A table of point defects in crystals that contain oxygen with their change in volume per atom, maximum gap near the Fermi level and distance to the site's neighbours

Let us work through a set of 10 point defects in crystals that contain oxygen. Their change in volume per atom, maximum gap near the Fermi level and distance to the site's neighbours were calculated with VASP 6.6.1 at the PBEsol level and are listed below.

```
crystal,crystal structure,defect,change in volume (%),max. gap near the Fermi level (eV),mean distance to neighbours (Å)
YVO4,I4_1/amd,"Ge-doped, cell of 36 atoms",0.384,2.9,1.76
TaNbO5,P2_1/m,"V-doped, cell of 28 atoms",-1.879,1.4,1.95
In2Si2O7,C2/m,"Sb-doped, cell of 33 atoms",2.692,1.7,1.96
ZnAl2O4,spinel,"Ga-doped, cell of 28 atoms",1.647,3.4,1.97
LiNbO3,R-3,"Mo-doped, cell of 40 atoms",-0.444,2.8,1.98
ZrO2,P4_2/nmc,"12.5% Nb, −0.5% biaxial strain in the (001) plane",-0.601,3.5,2.00
NbAlO4,C2/m,25% Sn,1.589,3.4,2.06
Sr2MgSO6,Fm-3m,"Ag-doped, cell of 40 atoms",3.771,2.1,2.19
MgSiO3,C2/m,16.7% Sb,10.368,1.3,2.35
MgZn2O3,R3,8.33% Cl,5.933,1.3,2.48
```

In most rows, the change in volume per atom is larger when the distance to the site's neighbours is larger. This is a tendency rather than a strict rule. A departure from this is found for ZrO2 with 12.5% Nb and Sb-doped In2Si2O7. Although the distance to the site's neighbours of ZrO2 with 12.5% Nb is larger (2.00 Å versus 1.96 Å), its change in volume per atom is smaller (-0.601 % versus 2.692 %). The change in volume per atom ranges from -1.879 % for V-doped TaNbO5 up to 10.368 % for MgSiO3 with 16.7% Sb.